# Crystals that contain cobalt: calculated mean nearest-neighbour distance and density

For 14 crystals that contain cobalt, the mean nearest-neighbour distance and density were calculated with PET-OMat-S in UPET. The results are given in the following table. The mean atomic mass listed in the table is obtained from the formula and not from the calculations.

```
crystal             mean nearest-neighbour distance (Å)  mean atomic mass (u)  density (g/cm³)
Ba2MnCoO5 (P4/mmm)                               2.1087                  52.1              6.0
FeCoNi2B2 (Fmm2)                                 2.1245                  42.3              8.0
MnFe3Co4B4 (Amm2)                                2.1271                  41.8              7.9
Co2SiGe (Pmc2_1)                                 2.3098                  54.6              7.3
Co3MoSi3Ge (R3)                                  2.3424                  53.7              7.1
Co3Si2Ge (Cmmm)                                  2.4027                  50.9              7.4
Mn2CoNi (Pmmm)                                   2.4189                  56.9              8.9
CoNi2Ge6 (I4/mmm)                                2.4561                  68.0              7.4
V3Fe3Co2 (P-4m2)                                 2.4607                  54.8              7.7
FeCo5NiPt (Immm)                                 2.5292                  75.5             10.7
TiCo4Ir2W (Amm2)                                 2.5611                 106.5             13.9
TaNbCo2Ru2 (Imm2)                                2.5897                  99.0             11.6
AlFeCo3Pd3 (P-4m2)                               2.5987                  72.4              9.2
Zr2Ti2CoPt (C2/m)                                2.7039                  88.7              8.6
```

- The largest mean nearest-neighbour distance in the table belongs to Zr2Ti2CoPt (2.7039 Å). The smallest belongs to Ba2MnCoO5 (2.1087 Å).
- As a rule, though not without exceptions, the crystals with the larger mean nearest-neighbour distance are also those with the higher mean atomic mass.
- The tendency is not followed by MnFe3Co4B4 and Ba2MnCoO5. Here MnFe3Co4B4 has the larger mean nearest-neighbour distance, 2.1271 Å compared with 2.1087 Å, while its mean atomic mass of 41.8 u is lower than the value of 52.1 u for Ba2MnCoO5.
- The comparison of Co3Si2Ge with Co2SiGe also runs counter to the tendency, since Co3Si2Ge has a larger mean nearest-neighbour distance than Co2SiGe, 2.4027 Å against 2.3098 Å, but its mean atomic mass of 50.9 u is lower than the 54.6 u found for Co2SiGe.
- The mean nearest-neighbour distance is nearly the same for TaNbCo2Ru2 and AlFeCo3Pd3 (2.5897 Å and 2.5987 Å), but their mean atomic masses differ clearly, at 99.0 u and 72.4 u.